What follows is a table of 13 crystals that contain boron together with their band gap, volume per atom, density and formation energy. The values are not measured but calculated, using r2SCAN as implemented in VASP 6.6.1. Calculations of this kind do not show whether all of these crystals can actually be made, and some of them exist only on paper.

```
crystal     structure  band gap (eV)  volume per atom (Å³)  density (g/cm³)  formation energy (eV/atom)
B2O3           P3_121            7.4                   9.1             2.54                      -2.573
LaScB2S6          R-3            2.3                  22.0             3.00                      -1.361
BaAl2B2O7         R32            5.3                  14.9             3.02                      -3.107
Al3InBP5           Cm            1.2                  19.4             3.09                      -0.472
Sc2AlB5N8          Cm            2.4                   8.9             3.30                      -1.141
ScAlB2N4         P3m1            2.3                   9.1             3.42                      -0.963
BSbO4             I-4            3.4                  13.1             4.14                      -1.775
In3B2As3P2        R3m            0.0                  21.3             5.08                       0.022
Ga2BSbAs2       I-4m2            0.2                  21.4             5.47                      -0.008
LuYB4C4          P4/m            0.0                  10.0             5.91                      -0.557
Ag3BO3            R32            0.0                  13.3             6.80                      -0.993
Nb2BAs       P6_3/mmc            0.0                  14.9             7.57                      -0.805
Ta3VB4             Cm            0.0                  10.8            12.29                      -0.843
```

With respect to density, LaScB2S6 and BaAl2B2O7 are almost alike, at 3.00 g/cm³ and 3.02 g/cm³, yet the band gap is 2.3 eV for the one and 5.3 eV for the other. The band gap broadly moves against the density, so that crystals whose density is higher tend to have a band gap that is smaller. A departure from this tendency is seen for BSbO4 and Al3InBP5. Of the two, BSbO4 has the higher density, 4.14 g/cm³ compared with 3.09 g/cm³, whereas its band gap, 3.4 eV, is larger than the 1.2 eV of Al3InBP5. Grouping the crystals shows a mean band gap of 4.0 eV for the 4 that contain oxygen, set against 0.9 eV for all the others.